# Calculated Fermi velocity and density of states near the Fermi level of crystals of space group I4/mmm

In the table below are the Fermi velocity and density of states near the Fermi level of 17 crystals of space group I4/mmm. These values were not taken from elsewhere but calculated by us with LDA in SIESTA. We took the crystal structures as relaxed earlier with PBEsol. The mean atomic mass in the table is not a result of the calculations but follows directly from the formula.

```
crystal  mean atomic mass (u)  mean Fermi velocity (×10⁵ m/s)  DOS within 0.2 eV of the Fermi level (states/eV per atom)
ZrH2                    31.08                             4.4                                                        0.2
TiAl3                   32.20                             4.6                                                        0.4
Ti2AlCu                 46.57                             3.2                                                        1.2
Fe2Si                   46.59                             2.8                                                        0.8
NbH                     46.96                             4.7                                                        0.5
VCo3                    56.94                             2.2                                                        1.3
HfF2                    72.16                             3.7                                                        0.6
TaAl2Ni                 73.40                             2.7                                                        0.8
TaAl2Co                 73.46                             2.6                                                        1.1
VPd3                    92.55                             2.9                                                        0.8
TaPd3                  125.05                             5.3                                                        0.4
WMo2                   125.25                             7.0                                                        0.6
Ta2CuRu                131.63                             4.7                                                        0.7
ScAu2                  146.30                             5.8                                                        0.4
MnAu2                  149.63                             7.8                                                        0.3
Ta2CuIr                154.42                             4.5                                                        0.7
ZrAu2                  161.72                             2.5                                                        0.6
```

Among these crystals, MnAu2 has the highest Fermi velocity, at 7.8 ×10⁵ m/s, while VCo3 has the lowest, at 2.2 ×10⁵ m/s. On the whole, crystals with a higher Fermi velocity tend to have a lower density of states near the Fermi level, although the trend is not without exceptions. Against this trend, WMo2 combines a higher Fermi velocity than ZrH2 (7.0 ×10⁵ m/s versus 4.4 ×10⁵ m/s) with a density of states near the Fermi level that is higher (0.6 states/eV per atom versus 0.2 states/eV per atom). With a Fermi velocity of 3.2 ×10⁵ m/s against 2.5 ×10⁵ m/s for ZrAu2, Ti2AlCu too has the higher Fermi velocity of its pair, and yet its density of states near the Fermi level, at 1.2 states/eV per atom, is higher than the 0.6 states/eV per atom found for ZrAu2. For the rest of the table the mean Fermi velocity is 4.0 ×10⁵ m/s, whereas for the 3 crystals that contain gold it is 5.4 ×10⁵ m/s.